The table below lists work function, mean nearest-neighbour distance and surface energy for 6 films with (001) faces that contain germanium, all calculated at the LDA level with VASP.

| crystal | crystal structure | film | work function (eV) | mean nearest-neighbour distance (Å) | surface energy (J/m²) |
|---|---|---|---|---|---|
| Ni2SiGe(001) | P2_1 | 9.1 Å | 4.8 | 2.27 | 1.0 |
| NiGe(001) | Pnma | 8.5 Å | 4.8 | 2.31 | 1.8 |
| TiGe2(001) | Fddd | 10.9 Å | 4.3 | 2.60 | 1.9 |
| TiSiGe(001) | C2/c | 10.7 Å | 4.1 | 2.53 | 2.0 |
| W3Si4Ge2(001) | C2/m | 13.7 Å | 4.6 | 2.55 | 2.3 |
| TiNiGe(001) | Pnma | 10.5 Å | 4.2 | 2.40 | 2.8 |

In general, the work function is smaller where the surface energy is higher, with some exceptions. For W3Si4Ge2(001) and TiGe2(001), things go the other way: W3Si4Ge2(001) leads in surface energy with 2.3 J/m² against 1.9 J/m², but its work function is larger, at 4.6 eV compared with 4.3 eV.